## The ionisation energy and minimum direct gap of films that contain titanium

We calculated the ionisation energy and minimum direct gap of 15 films that contain titanium. The calculations used HSE06 and were run in the unnamed code. All structures come from an earlier relaxation with PBEsol.

\begin{tabular}{lrrrr}
\hline
crystal & crystal structure & film & ionisation energy (eV) & minimum direct gap (eV) \\
\hline
Sc2TiSiO7(010) & Cm & 13.0 Å & 7.34 & 5.7 \\
SrTiO3(100) & I4/mcm & 5.5 Å & 6.50 & 4.8 \\
SrCaTi2O6(100) & I-42m & 8.1 Å & 7.16 & 4.0 \\
ZrTiO4(001) & P2/c & 7.6 Å & 7.08 & 4.0 \\
HfTiO4(001) & P2/c & 10.1 Å & 6.99 & 3.8 \\
Ti2SO3(001) & – & 9 Å, S at the surface & 7.95 & 3.3 \\
TiO2(001) & I4\_1/amd & 11.9 Å & 7.11 & 3.2 \\
Cs2TiBr3Cl3(11-20) & R3m & 7.4 Å & 7.29 & 3.1 \\
TiSiN2O(010) & Cc & 8.7 Å & 5.84 & 3.0 \\
Ti2SeO3(001) & – & 9 Å, Se at the surface & 7.33 & 2.9 \\
BaTiS4(110) & C2/c & 12.7 Å & 5.37 & 2.3 \\
HfTiCo2Sb2(11-20) & R3m & 8.4 Å & 4.49 & 0.8 \\
TiNiGe(110) & – & 8 Å, Ge at the surface & 4.26 & 0.5 \\
TiPtGe(110) & half-Heusler & 10.5 Å & 4.47 & 0.5 \\
Ti2Ni2SiGe(110) & – & 8 Å, Si at the surface & 4.14 & 0.4 \\
\hline
\end{tabular}

Sc2TiSiO7(010) has the largest minimum direct gap in the table, 5.7 eV. Ti2Ni2SiGe(110) has the smallest, 0.4 eV. As a tendency, the minimum direct gap is larger in crystals whose ionisation energy is higher. An exception to the trend: Ti2SeO3(001) has a higher ionisation energy than SrTiO3(100) (7.33 eV against 6.50 eV), but a smaller minimum direct gap (2.9 eV against 4.8 eV). With almost equal ionisation energies (7.34 eV and 7.33 eV), Sc2TiSiO7(010) and Ti2SeO3(001) still differ clearly in minimum direct gap: 5.7 eV against 2.9 eV. Of the crystals in the table, 3 contain germanium. They average 0.5 eV in minimum direct gap. The remaining crystals average 3.4 eV.